### Calculated volume per atom and elastic constant C12 for crystals of three elements

In this exercise we look at 8 crystals of three elements. For each one, the volume per atom and elastic constant C12 were calculated with r2SCAN, using the unnamed code.

```
crystal,volume per atom (Å³),C12 (GPa)
Hg2TeSe (R3m),32.50,35
MgSn2As2 (R-3m),24.14,39
Ba2SrF6 (P-3m1),18.60,47
Cd2SeS (P4/mmm),21.65,54
Sc3AlN4 (P4/mmm),10.72,65
BaSnO2 (P4mm),18.63,87
HfNbN (P3m1),14.47,143
LuB2C2 (P4/mbm),9.69,253
```

In most rows, the volume per atom is smaller when the elastic constant C12 is higher. This is a tendency rather than a strict rule. Compare Cd2SeS and Ba2SrF6. Cd2SeS has the higher elastic constant C12, 54 GPa against 47 GPa. But its volume per atom, 21.65 Å³, is larger than the 18.60 Å³ of Ba2SrF6. If we sort by elastic constant C12, LuB2C2 comes out on top with 253 GPa and Hg2TeSe ends up last with 35 GPa.